The band gap and ionisation energy of 9 sheets that contain tin were calculated with HSE06 by means of VASP 6.6.1. The values are reported in the table below. Relaxation of the crystal structures had been carried out with rev-vdW-DF2 before the present calculations were made.

| crystal | form | band gap (eV) | ionisation energy (eV) |
|---|---|---|---|
| Sn2TeSe | single layer | 0.68 | 4.160 |
| SnSb2Te4 | single layer | 0.82 | 5.045 |
| Sn2AsBr | single layer | 0.98 | 5.431 |
| HfSnS4 | single layer | 1.12 | 7.205 |
| SnSe | 2 layers | 1.32 | 4.691 |
| Ge3SnSe4 | 2 layers | 1.32 | 4.888 |
| PbSnS2 | 2 layers | 1.65 | 4.154 |
| GeSnS3 | 2 layers | 2.35 | 5.975 |
| SnO | 4 layers | 2.45 | 5.511 |

At one end of the range lies SnO, with a band gap of 2.45 eV, and at the other end lies Sn2TeSe, with a band gap of 0.68 eV. No clear relation between the ionisation energy and the band gap can be discerned in this table. Although Sn2TeSe and PbSnS2 hardly differ in the ionisation energy, at 4.160 eV and 4.154 eV, a clear difference is seen in the band gap, at 0.68 eV and 1.65 eV.